## Table of mean nearest-neighbour distance, lattice parameter b and lattice parameter c for crystals of space group Pmmn that contain nitrogen

For 6 crystals of space group Pmmn that contain nitrogen, we report the mean nearest-neighbour distance, lattice parameter b and lattice parameter c as obtained from calculations with r2SCAN, run in VASP 6.6.1. The mean atomic mass listed here follows from the formula and is therefore independent of the calculations.

| crystal | mean nearest-neighbour distance (Å) | b (Å) | c (Å) | mean atomic mass (u) |
|---|---|---|---|---|
| HfTiN2 | 2.162 | 4.3953 | 6.206 | 63.59 |
| YScN2 | 2.305 | 4.7354 | 6.663 | 40.47 |
| TaNbN2 | 2.189 | 4.3430 | 6.409 | 75.47 |
| ScInN2 | 2.258 | 4.5964 | 6.448 | 46.95 |
| Ti2CN | 2.127 | 4.2776 | 6.074 | 30.44 |
| Ti2NbN3 | 2.123 | 4.3009 | 9.169 | 38.44 |

Among the crystals listed, the largest lattice parameter b belongs to YScN2 (4.7354 Å) and the smallest lattice parameter b to Ti2CN (4.2776 Å). The lattice parameters b and mean nearest-neighbour distances in the table broadly rise together, so that a crystal with a larger lattice parameter b usually also has a larger mean nearest-neighbour distance. Set against TaNbN2, HfTiN2 breaks the pattern: with 4.3953 Å its lattice parameter b is larger than the 4.3430 Å of TaNbN2, but with 2.162 Å its mean nearest-neighbour distance is smaller than the 2.189 Å of TaNbN2. For the 3 crystals that contain titanium, the mean lattice parameter b comes to 4.3246 Å, against 4.5583 Å for the other entries.